# Crystals of three elements: formation energy, minimum direct gap and mean nearest-neighbour distance

The formation energy, minimum direct gap and mean nearest-neighbour distance of 11 crystals of three elements were calculated with PBEsol in SIESTA and are gathered in the table that follows. The mean atomic mass in the table is not a calculated result but follows directly from the chemical formula.

| crystal | structure | formation energy (eV/atom) | minimum direct gap (eV) | mean nearest-neighbour distance (Å) | mean atomic mass (u) |
|---|---|---|---|---|---|
| Zn5SeS4 | I-4m2 | −0.769 | 2.0 | 2.3494 | 53.4 |
| SrNiF6 | R-3m | −2.669 | 1.2 | 1.8916 | 32.5 |
| Pb5Te4S | I4/mmm | −0.427 | 0.4 | 3.1158 | 157.8 |
| Lu2CdS4 | spinel | −1.713 | 0.9 | 2.5737 | 84.4 |
| Pb4Te3Se | R-3m | −0.445 | 0.6 | 3.1776 | 161.3 |
| Na3GaF6 | Fm-3m | −2.802 | 5.4 | 2.1166 | 25.3 |
| ZnPbS2 | P3m1 | −0.518 | 1.4 | 2.4648 | 84.2 |
| TaInO4 | P2/c | −2.478 | 3.7 | 1.9660 | 60.0 |
| ZnPbS2 | P-4m2 | −0.438 | 1.6 | 2.4928 | 84.2 |
| Mg2ZnO3 | I4/mmm | −2.431 | 3.3 | 2.1122 | 27.0 |
| CaZn3O4 | R-3m | −2.001 | 2.0 | 2.1722 | 37.5 |

The mean nearest-neighbour distance ranges from 1.8916 Å for SrNiF6 to 3.1776 Å for Pb4Te3Se. On the whole, the mean nearest-neighbour distance follows the formation energy. Where the formation energy is higher, the mean nearest-neighbour distance is usually larger too. Among the crystals that break the pattern are ZnPbS2 (P3m1) and Lu2CdS4, where a higher formation energy for ZnPbS2 (P3m1) (−0.518 eV/atom against −1.713 eV/atom) goes with a smaller mean nearest-neighbour distance (2.4648 Å against 2.5737 Å).